Point defects in crystals that contain zinc: maximum atomic spin moment and maximum gap near the Fermi level

Each of the 12 point defects in crystals that contain zinc below appears with its maximum atomic spin moment and maximum gap near the Fermi level. The values come from calculations with LDA in SIESTA. A prior relaxation with r2SCAN supplies the crystal structures for these calculations.

| crystal | crystal structure | defect | max. spin moment of an atom (μB) | max. gap near the Fermi level (eV) |
|---|---|---|---|---|
| ZnI2 | – | Se-doped, sheet, cell of 36 atoms | 0.65 | 2.316 |
| ZnWO4 | P2/c | Cl-doped, cell of 24 atoms | 0.59 | 2.662 |
| ZnS | wurtzite | Re-doped, cell of 48 atoms | 0.57 | 1.525 |
| InGaZnO4 | R3m | N-doped, cell of 28 atoms | 0.55 | 0.999 |
| ZnGa2S4 | I-4 | Cl-doped, cell of 35 atoms | 0.38 | 1.771 |
| Mg4Zn3O7 | R3m | 8.33% Ag | 0.38 | 1.442 |
| Ba2ZnN2 | I4/mmm | O interstitial, cell of 26 atoms | 0.31 | 0.476 |
| MgZn2CdO4 | Amm2 | Ag-doped, cell of 32 atoms | 0.30 | 0.476 |
| Ba2ZnMoO6 | Fm-3m | Mo vacancy, cell of 39 atoms | 0.22 | 1.882 |
| ZnN6 | C2 | Ag interstitial, cell of 29 atoms | 0.21 | 1.520 |
| MgZnSiO4 | Imma | B-doped, cell of 56 atoms | 0.09 | 2.978 |
| MgZnSe2 | R-3m | Zn vacancy, cell of 27 atoms | 0.00 | 0.835 |

Knowing the maximum atomic spin moment of a crystal here tells little about its maximum gap near the Fermi level. The Zn vacancy in MgZnSe2 has the smallest maximum atomic spin moment of the set and Se-doped ZnI2 the largest, with 0.00 μB and 0.65 μB.